**Calculated maximum atomic spin moment, volume per atom and density for crystals of three elements**

This entry holds the maximum atomic spin moment, volume per atom and density of 9 crystals of three elements, as calculated with PBEsol in VASP 6.6.1.

```
crystal,structure,max. spin moment of an atom (μB),volume per atom (Å³),density (g/cm³)
GdAg2Si2,I4/mmm,6.78,18.03,7.90
FePt6Si,P4/mmm,3.30,14.35,18.15
Fe2Pd5Pt,P4/mmm,3.25,14.04,12.40
LiFeS2,P-3m1,0.90,13.75,3.83
Fe3Pd3Pt2,P-4m2,3.01,13.72,13.27
AlCo3Cu4,P3m1,1.62,11.40,8.34
Cr3PtN,Pm-3m,0.33,10.92,11.11
Mn3Fe2Co3,R-3m,2.39,10.83,8.69
MnSiN2,P3m1,1.91,9.46,4.87
```

Broadly, a larger maximum atomic spin moment comes with a larger volume per atom in this table, although the pattern is not strict. The tendency does not hold for Mn3Fe2Co3 and LiFeS2. Although Mn3Fe2Co3 has the larger maximum atomic spin moment, 2.39 μB compared with 0.90 μB, its volume per atom of 10.83 Å³ is smaller than the 13.75 Å³ of LiFeS2. The volume per atom is largest for GdAg2Si2, with 18.03 Å³, and smallest for MnSiN2, with 9.46 Å³.